### Crystals of space group Cm that contain selenium: calculated longitudinal speed of sound, shear modulus, minimum direct gap and transverse speed of sound

We calculated the longitudinal speed of sound, shear modulus, minimum direct gap and transverse speed of sound of 9 crystals of space group Cm that contain selenium with r2SCAN in the unnamed code. The results are collected in the table below.

| crystal | longitudinal speed of sound (km/s) | shear modulus (GPa) | minimum direct gap (eV) | transverse speed of sound (km/s) |
|---|---|---|---|---|
| Sn4TeSe2S5 | 3.884 | 24.9 | 0.382 | 2.25 |
| Zn2HgSeS2 | 4.178 | 26.0 | 1.175 | 2.11 |
| ZnHgSe2 | 3.475 | 19.3 | 0.403 | 1.69 |
| Mg2HgSeS2 | 4.262 | 17.8 | 2.014 | 2.02 |
| Zn3HgSe4 | 3.881 | 23.6 | 0.976 | 1.97 |
| Li2GeSe3 | 3.129 | 10.0 | 0.156 | 1.64 |
| HgCdSe2 | 3.224 | 14.1 | 0.184 | 1.45 |
| Cu2HgGeTeSeS2 | 3.958 | 24.2 | 0.171 | 1.99 |
| Cu2HgSiTeSeS2 | 4.053 | 24.4 | 0.559 | 2.04 |

As a rule of thumb for this table, the larger the minimum direct gap, the higher the longitudinal speed of sound. Not every pair of crystals follows it. Compare ZnHgSe2 and Cu2HgGeTeSeS2. ZnHgSe2 has the larger minimum direct gap, 0.403 eV against 0.171 eV. Its longitudinal speed of sound, however, is lower: 3.475 km/s against 3.958 km/s. Among these crystals, the minimum direct gap ranges from 0.156 eV for Li2GeSe3 to 2.014 eV for Mg2HgSeS2.